**Results for point defects in crystals that contain sulfur: maximum atomic spin moment and gap between filled and empty levels**

Below are 7 point defects in crystals that contain sulfur with their maximum atomic spin moment and gap between filled and empty levels, as calculated in the unnamed plane-wave code with rVV10.

| crystal | crystal structure | defect | max. spin moment of an atom (μB) | gap between filled and empty levels (eV) |
|---|---|---|---|---|
| SiS2 | Ibam | Sb-doped, cell of 36 atoms | 0.2 | 0.34 |
| S | P3_221 | Li-doped, cell of 27 atoms | 0.2 | 0.18 |
| SnS2 | P6_3mc | Au-doped, cell of 54 atoms | 0.2 | 0.17 |
| CoC2S2N2 | C2/m | C-on-S antisite, cell of 28 atoms | 1.3 | 0.08 |
| HfS2 | CdI2 type | Fe-doped, cell of 27 atoms | 1.8 | 0.00 |
| WMoSe2S2 | P3m1 | Mo-on-Se antisite (next to 3 Mo), −1.5% biaxial strain in the (0001) plane, cell of 24 atoms | 1.5 | 0.00 |
| WMoSe3S | Pmn2_1 | Fe-doped, cell of 24 atoms | 2.0 | 0.00 |

There is a rough trend that the gap between filled and empty levels is smaller where the maximum atomic spin moment is larger.